Computed values for films with (001) faces: surface energy and mean nearest-neighbour distance

Calculated surface energy and mean nearest-neighbour distance are given for 9 films with (001) faces. The calculations were done with SevenNet-l3i5+D3(BJ) in SevenNet.

```
crystal,crystal structure,film,surface energy (J/m²),mean nearest-neighbour distance (Å)
AgAsO2(001),C2,18.9 Å,0.50,1.92
BaLa2HfO6(001),P2_1/c,13.1 Å,1.20,2.19
HfGeO4(001),I4_1/a,5.3 Å,1.21,1.84
Al2O3(001),C2/m,5.4 Å,1.27,1.76
ZnP2O6(001),C2/c,7.1 Å,1.30,1.57
MgO(001),rock salt,6.2 Å,1.32,2.10
HfO2(001),Pbca,10.1 Å,1.94,2.04
BeO(001),P4_2/mnm,6.7 Å,2.12,1.58
ZrO2(001),rutile,4.8 Å,2.30,2.02
```

Of all entries, the mean nearest-neighbour distance of BaLa2HfO6(001) is largest (2.19 Å). That of ZnP2O6(001) is smallest (1.57 Å). A clear link between surface energy and mean nearest-neighbour distance is not seen here. The surface energy is almost equal for ZnP2O6(001) (1.30 J/m²) and MgO(001) (1.32 J/m²). The mean nearest-neighbour distance, however, is 1.57 Å for ZnP2O6(001) and 2.10 Å for MgO(001).